The table below lists the band gap, mean nearest-neighbour distance and in-plane Young's modulus of 6 sheets that contain iodine, calculated with PBEsol in SIESTA 5.4.2.

```
crystal   band gap (eV)  mean nearest-neighbour distance (Å)  in-plane Young's modulus (N/m)
BiIO              1.453                               2.6982                            84.7
SrSnI2F2          2.259                               2.7762                            50.5
GeSnI2F2          1.433                               2.6854                            52.9
CaSnI2F2          2.113                               2.6942                            54.8
LiAlI4            1.534                               2.7789                            27.4
NbS2I2            1.353                               2.4934                            40.8
```

No crystal in the table exceeds the in-plane Young's modulus of BiIO, which is 84.7 N/m, and none falls below that of LiAlI4, which is 27.4 N/m. The in-plane Young's modulus and the mean nearest-neighbour distance do not appear to be related in any systematic way here.